Elastic constant C44, Young's modulus, lattice parameter a and transverse speed of sound across a set of crystals with the rock-salt structure that contain nitrogen

The table below lists the elastic constant C44, Young's modulus, lattice parameter a and transverse speed of sound of 8 crystals with the rock-salt structure that contain nitrogen, all calculated with PET-MAD-S 1.6 in UPET.

```
crystal  C44 (GPa)  Young's modulus (GPa)  a (Å)  transverse speed of sound (km/s)
ZrN             99                    328  4.600                              4.29
LaN             70                    193  5.234                              3.28
LuN            147                    348  4.713                              3.55
ScN            175                    402  4.478                              6.27
TaN              9                    166  4.394                              1.97
GaN            219                    375  4.219                              4.49
HfN             88                    329  4.530                              3.08
InN            134                    267  4.653                              3.53
```

No crystal in the table exceeds ScN in Young's modulus (402 GPa), and none falls below TaN (166 GPa). Compare the elastic constant C44 with the Young's modulus: where one is higher, the other is usually higher too. A counterexample is found in InN and HfN: 134 GPa against 88 GPa in elastic constant C44, so InN has the higher elastic constant C44, but 267 GPa against 329 GPa in Young's modulus, so its Young's modulus is lower.